### Band gaps for a set of crystals of space group P4/mmm that contain oxygen

Below are the band gaps of 8 crystals of space group P4/mmm that contain oxygen. The values are results of PW91 calculations carried out with FLEUR MaX-R8.1. Structural relaxation had been carried out beforehand with PBE. The mean atomic mass depends only on the formula and is therefore not a calculated result.

```json
[
  {"crystal": "BaSrHf2O6", "mean atomic mass (u)": 67.8, "band gap (eV)": 3.695},
  {"crystal": "Sr2HfPbO6", "mean atomic mass (u)": 65.7, "band gap (eV)": 0.552},
  {"crystal": "Sr2ZrPbO6", "mean atomic mass (u)": 57.0, "band gap (eV)": 1.562},
  {"crystal": "Sr2ZrHfO6", "mean atomic mass (u)": 54.1, "band gap (eV)": 3.457},
  {"crystal": "TaHO2", "mean atomic mass (u)": 53.5, "band gap (eV)": 1.400},
  {"crystal": "Sr2TiPbO6", "mean atomic mass (u)": 52.6, "band gap (eV)": 0.190},
  {"crystal": "Sr2TiTaO6", "mean atomic mass (u)": 50.0, "band gap (eV)": 0.000},
  {"crystal": "Sr2TiNbO6", "mean atomic mass (u)": 41.2, "band gap (eV)": 0.000}
]
```

The mean atomic mass and the band gap tend to increase together: crystals with a higher mean atomic mass mostly have a larger band gap. One exception is Sr2HfPbO6. Its mean atomic mass is higher than that of Sr2ZrHfO6 (65.7 u against 54.1 u), but its band gap, 0.552 eV, is smaller than that of Sr2ZrHfO6, 3.457 eV. For Sr2ZrHfO6 and TaHO2, the mean atomic mass is nearly the same (54.1 u, 53.5 u), whereas the band gap is 3.457 eV for Sr2ZrHfO6 and 1.400 eV for TaHO2. For the 3 crystals that contain titanium, the mean band gap is 0.063 eV. The rest have a mean of 2.133 eV. In the series Sr2TiPbO6 0.190 eV, Sr2ZrPbO6 1.562 eV, Sr2HfPbO6 0.552 eV, one element is replaced by the next one down its group, but the band gap does not change in one direction throughout.